Results for crystals that contain copper: median optical transition energy, refractive index at 193 nm, reflectance at 589 nm and extinction coefficient at 589 nm

The table lists the median optical transition energy, refractive index at 193 nm, reflectance at 589 nm and extinction coefficient at 589 nm of 9 crystals that contain copper, calculated with r2SCAN (shifted to the PBE0 gap) in VASP.

| crystal | median optical transition energy (eV) | refractive index at 193 nm | reflectance at 589 nm (%) | extinction coefficient at 589 nm |
|---|---|---|---|---|
| AlCuS2 (R3m) | 7.8 | 2.83 | 18 | 0.04 |
| GaInCu2S4 (I-42m) | 7.2 | 2.99 | 22 | 0.08 |
| CdCu2SiSe4 (I-42m) | 6.4 | 2.46 | 23 | 0.03 |
| GaCuSe2 (I-42d) | 6.3 | 2.87 | 26 | 0.11 |
| CuSiPS (R3m) | 6.3 | 2.67 | 25 | 0.00 |
| CuSiAsS (R3m) | 5.9 | 2.22 | 27 | 0.06 |
| CdCu2GeSe4 (I-42m) | 5.4 | 2.59 | 29 | 0.42 |
| CuSiSbS (R3m) | 5.2 | 2.02 | 29 | 0.00 |
| CuSiBiS (R3m) | 4.6 | 2.09 | 33 | 0.27 |

The reflectance at 589 nm and the median optical transition energy tend to move in opposite directions across the table. Of the crystals listed, AlCuS2 has the highest median optical transition energy, at 7.8 eV, and CuSiBiS the lowest median optical transition energy, at 4.6 eV.